**Calculated substitution energy and distance to the site's neighbours of cobalt-doped crystals**

The substitution energy and distance to the site's neighbours of 20 cobalt-doped crystals are listed below. They were computed with VASP 6.6.1, using PBEsol.

\begin{tabular}{lrrrr}
\hline
crystal & crystal structure & defect & substitution energy (eV) & mean distance to neighbours (Å) \\
\hline
NiPd & R-3m & Co-doped, cell of 32 atoms & 0.00 & 2.6102 \\
Li4NiHg2Sn & R3m & Co-doped, cell of 32 atoms & 0.77 & 2.6576 \\
NiPtSi2 & P4mm & Co-doped, cell of 32 atoms & -0.20 & 2.3469 \\
TaAlFe2 & Heusler & Co-doped, cell of 32 atoms & 0.16 & 2.5392 \\
TiCrN2 & P4/mmm & Co-doped, cell of 32 atoms & 1.36 & 2.1156 \\
Si3Sn2C & P3m1 & Co-doped, cell of 24 atoms & 0.68 & 2.3559 \\
TiNiSi4 & R-3m & Co-doped, cell of 24 atoms & -0.54 & 2.2994 \\
YPt3 & Cu3Au type & Co-doped, cell of 32 atoms & 1.65 & 2.8343 \\
LiGaPdCl6 & P-31c & Co-doped, cell of 36 atoms & 1.53 & 2.2563 \\
RbAgO & I4/mmm & Co-doped, cell of 36 atoms & -0.02 & 1.7502 \\
CuSe2 & Pa-3 & Co-doped, cell of 24 atoms & -0.90 & 2.3800 \\
LiRh2As & Heusler & Co-doped, cell of 32 atoms & 0.66 & 2.4744 \\
SnO2 & P4\_2/mnm & Co-doped, cell of 24 atoms & 3.64 & 1.9157 \\
ScNi2 & cubic Laves & Co-doped, cell of 24 atoms & 0.33 & 2.3995 \\
LiBO2 & I-42d & Co-doped, cell of 32 atoms & 5.79 & 1.8132 \\
Ba6Ni5O15 & R32 & Co-doped, cell of 26 atoms & -0.79 & 1.8947 \\
BaAl9Fe2 & P6/mmm & Co-doped, cell of 24 atoms & -0.61 & 2.4531 \\
NiAs2 & Pnnm & Co-doped, cell of 24 atoms & -0.22 & 2.3214 \\
Cr3Si & Pm-3n & Co-doped, cell of 32 atoms & 0.69 & 2.5950 \\
LiMnO2 & Pmmn & Co-doped, cell of 32 atoms & 1.93 & 1.9124 \\
\hline
\end{tabular}

The substitution energy of Co-doped LiBO2 is 5.79 eV, the highest in the table. The substitution energy of Co-doped CuSe2 is -0.90 eV, the lowest. No clear link between the substitution energy and the distance to the site's neighbours can be seen here. The substitution energy averages 2.14 eV over the 5 crystals that contain lithium. Over the rest it averages 0.35 eV.